Band gaps of crystals of space group R-3c

The table lists the band gaps of 6 crystals of space group R-3c, calculated with HSE06+D3(BJ) in VASP. Before these calculations, the structures had been relaxed with PBEsol. No calculation is needed for the mean atomic mass, which the formula fixes.

```
crystal  band gap (eV)  mean atomic mass (u)
Al2O3            7.994                  20.4
Ga2O3            4.570                  37.5
LaAlO3           5.543                  42.8
CdGeO3           2.813                  46.6
In2O3            2.746                  55.5
In2S3            1.581                  65.2
```

The band gap ranges from 1.581 eV for In2S3 to 7.994 eV for Al2O3. In most cases, a crystal with a larger band gap has a lower mean atomic mass. Compared with Ga2O3, LaAlO3 has the larger band gap (5.543 eV against 4.570 eV) and still the higher mean atomic mass (42.8 u against 37.5 u). The band gap decreases steadily along Al2O3 7.994 eV, Ga2O3 4.570 eV, In2O3 2.746 eV, where only one element changes down its group.